**Computed band gaps of crystals that contain indium**

We ran rSCAN calculations in VASP on 12 crystals that contain indium, and the table shows the resulting band gaps. The geometries were taken from an earlier relaxation with LDA. Unlike the other columns, the mean atomic mass comes straight from the formula rather than from the calculations. It should be kept in mind that some of these crystals exist only on paper, and calculations like these cannot show whether they can be made.

```
crystal,structure,band gap (eV),mean atomic mass (u)
GaInBi2,R3m,0.00,150.63
InCuO,Cmme,0.00,64.79
InNiPt2,C2/m,0.00,140.92
InCuSe,Cmme,0.00,85.78
In2Cu2Se3S,C2,0.24,78.21
GaInAs2,R3m,0.25,83.60
In4Sb2AsP,I-4,0.40,101.09
InBiO4,Cmcm,0.41,64.63
Sc4InN5,R-3m,0.80,36.47
AlGaIn2O6,Cm,2.48,42.23
InHO2,Pa-3,2.59,36.96
InHO2,Pmn2_1,2.84,36.96
```

There is a general tendency for the mean atomic mass to be lower in crystals whose band gap is larger, with some exceptions. In4Sb2AsP and InCuO break the pattern: In4Sb2AsP has the larger band gap of the two (0.40 eV versus 0.00 eV), and still its mean atomic mass (101.09 u) is higher than that of InCuO (64.79 u).